A table of shear modulus, bulk modulus and elastic constant C11 for crystals of space group I-4m2

The 6 crystals of space group I-4m2 in the table were treated with PET-OMat-S in UPET, and their shear modulus, bulk modulus and elastic constant C11 are given as calculated.

| crystal | shear modulus (GPa) | bulk modulus (GPa) | C11 (GPa) |
|---|---|---|---|
| Cd2HgSe2S | 15.4 | 45.5 | 71.1 |
| Al3Sb2As | 31.3 | 53.7 | 101.1 |
| AlGa2In2As5 | 31.2 | 55.6 | 103.7 |
| CaMnCoP2 | 70.8 | 74.1 | 234.4 |
| Ga2InN3 | 83.8 | 146.8 | 280.4 |
| TaMnC | 63.8 | 99.8 | 343.3 |

Among these crystals, the elastic constant C11 is highest for TaMnC (343.3 GPa) and lowest for Cd2HgSe2S (71.1 GPa). Ordered by elastic constant C11, the crystals fall roughly into the same order of bulk modulus. One departure from this trend concerns TaMnC and Ga2InN3. Although the elastic constant C11 of TaMnC is higher (343.3 GPa versus 280.4 GPa), its bulk modulus is lower (99.8 GPa versus 146.8 GPa).